**Crystals of space group P3m1 that contain selenium: band gap and lattice parameter a**

The table below lists the calculated band gap and lattice parameter a of 7 crystals of space group P3m1 that contain selenium, obtained with optB86b-vdW in VASP 6.6.1.

| crystal | band gap (eV) | a (Å) |
|---|---|---|
| W2TeSe2S | 0.6 | 3.3186 |
| W2Se3S | 0.9 | 3.2640 |
| Sn3TeSe5 | 0.0 | 3.8857 |
| GeSeS | 0.0 | 3.5319 |
| ZnPbSe2 | 0.5 | 4.0857 |
| Sn2Se3S | 0.0 | 3.8025 |
| W2Te3Se | 0.7 | 3.4735 |

If the rows are compared pairwise, the one with the larger lattice parameter a usually has the smaller band gap. ZnPbSe2 runs against this trend. Its lattice parameter a is larger than that of GeSeS (4.0857 Å against 3.5319 Å), yet its band gap is larger (0.5 eV against 0.0 eV).